A comparison of formation energy, elastic constant C33 and elastic constant C12 across crystals of two elements

The following table gives calculated values of formation energy, elastic constant C33 and elastic constant C12 for 16 crystals of two elements. All values were obtained with r2SCAN in the unnamed plane-wave code.

```
crystal  structure  formation energy (eV/atom)  C33 (GPa)  C12 (GPa)
BaCl2        P-62m                       -2.95       53.2      30.65
LaMg7       P4/mmm                       -0.04       53.7       7.12
InSn     NiAs type                        0.11       65.4      37.74
SiO2         I-42d                       -3.02       91.8     -42.18
ThSb2       P4/nmm                       -0.93      111.8      67.32
La2O3        P-3m1                       -3.69      133.8     127.04
Th5Sn3    P6_3/mcm                       -0.57      136.7      65.78
PdSb     NiAs type                       -0.43      177.4     109.34
NiSb     NiAs type                       -0.25      196.6     101.66
Si3Ge         P3m1                        0.02      216.3      48.94
Cr2Al       I4/mmm                        0.03      303.4     123.00
WGe2        P6_222                        0.22      376.4      83.28
LiPt5       P6/mmm                       -0.13      410.3     118.23
W2N          P-31m                       -0.05      450.3     210.46
TiB2        P6/mmm                       -1.12      471.0      67.00
TiO2      P4_2/mnm                       -3.32      517.2     198.32
```

A higher elastic constant C12 is, for the most part, accompanied by a higher elastic constant C33. La2O3 departs from this trend. Its elastic constant C12 is higher than that of TiB2 (127.04 GPa against 67.00 GPa), yet its elastic constant C33 is lower (133.8 GPa against 471.0 GPa). Within this set, the highest elastic constant C12 belongs to W2N (210.46 GPa), while the lowest elastic constant C12 is found for SiO2 (-42.18 GPa). Th5Sn3 and TiB2 have nearly the same elastic constant C12, 65.78 GPa and 67.00 GPa, yet clearly different values of elastic constant C33, 136.7 GPa and 471.0 GPa.